Computed values of volume per atom and density of states near the Fermi level for crystals that contain ruthenium

For 9 crystals that contain ruthenium, the volume per atom and density of states near the Fermi level were calculated with LAK, using VASP, and the results are collected in the following table. The mean atomic mass is not a result of the calculations but follows directly from the chemical formula.

<table>
<tr><th>crystal</th><th>mean atomic mass (u)</th><th>volume per atom (Å³)</th><th>DOS within 0.2 eV of the Fermi level (states/eV per atom)</th></tr>
<tr><td>LaRu2P2 (I4/mmm)</td><td>81</td><td>18.39</td><td>0.5</td></tr>
<tr><td>LuRu2Si2 (I4/mmm)</td><td>87</td><td>16.42</td><td>0.5</td></tr>
<tr><td>NbAlRu2 (Heusler)</td><td>81</td><td>15.05</td><td>0.0</td></tr>
<tr><td>TiRu (CsCl type)</td><td>74</td><td>15.05</td><td>0.2</td></tr>
<tr><td>Ru3Si2 (P-6m2)</td><td>72</td><td>15.03</td><td>0.9</td></tr>
<tr><td>IrRu (R-3m)</td><td>147</td><td>14.33</td><td>0.9</td></tr>
<tr><td>NiPt2Ru (P4/mmm)</td><td>137</td><td>14.32</td><td>1.5</td></tr>
<tr><td>Ta2Ni3Ru3 (Pmmm)</td><td>105</td><td>13.89</td><td>0.8</td></tr>
<tr><td>NiRu (R-3m)</td><td>80</td><td>12.74</td><td>1.2</td></tr>
</table>

The highest density of states near the Fermi level in the table is found for NiPt2Ru, at 1.5 states/eV per atom, and the lowest density of states near the Fermi level for NbAlRu2, at 0.0 states/eV per atom. As a rule, though not without exceptions, the volume per atom is smaller for those crystals whose density of states near the Fermi level is higher. Exceptions do occur. For LaRu2P2, a density of states near the Fermi level of 0.5 states/eV per atom is found together with a volume per atom of 18.39 Å³, and for NbAlRu2, a density of states near the Fermi level of 0.0 states/eV per atom together with a volume per atom of 15.05 Å³. Thus LaRu2P2 has the higher density of states near the Fermi level, but its volume per atom is larger. Averaged over the 3 crystals that contain nickel, the density of states near the Fermi level comes to 1.2 states/eV per atom, against 0.5 states/eV per atom for the crystals that do not.